We calculated the Fermi velocity and density of states near the Fermi level of 11 crystals of three elements with PBEsol in GPAW 26.7.0 and give the results in the table. These values rest on structures relaxed earlier with PBE. The mean atomic mass needs no calculation of the crystal. It is fixed by the chemical formula.

| crystal | structure | mean Fermi velocity (×10⁵ m/s) | mean atomic mass (u) | DOS within 0.2 eV of the Fermi level (states/eV per atom) |
|---|---|---|---|---|
| AlNiCu | P3m1 | 4.76 | 49.74 | 0.56 |
| Cr2AsP | P-6m2 | 3.08 | 52.47 | 0.68 |
| NbMoN2 | P-6m2 | 4.79 | 54.22 | 0.46 |
| MnFeCo2 | P2/m | 2.50 | 57.16 | 1.11 |
| TiNbCo2 | Pmm2 | 2.55 | 64.66 | 0.95 |
| Fe2CoPd | P-6m2 | 2.26 | 69.26 | 1.27 |
| V2GeSn | P3m1 | 3.00 | 73.31 | 1.14 |
| Mn2NiAu | P4/mmm | 4.35 | 91.38 | 0.71 |
| MnCo2Au | Pmm2 | 2.38 | 92.44 | 0.91 |
| Cd2AsBr | R-3m | 5.82 | 94.91 | 0.22 |
| HgPSe2 | R-3m | 6.57 | 97.38 | 0.51 |

The density of states near the Fermi level and the Fermi velocity tend to run against each other. A higher density of states near the Fermi level usually comes with a lower Fermi velocity. V2GeSn and MnCo2Au go the other way. Although the density of states near the Fermi level of V2GeSn is higher (1.14 states/eV per atom versus 0.91 states/eV per atom), its Fermi velocity of 3.00 ×10⁵ m/s is higher than the 2.38 ×10⁵ m/s found for MnCo2Au. The Fermi velocity ranges from 2.26 ×10⁵ m/s for Fe2CoPd up to 6.57 ×10⁵ m/s for HgPSe2. The 4 crystals that contain cobalt have a mean Fermi velocity of 2.42 ×10⁵ m/s, the others one of 4.62 ×10⁵ m/s.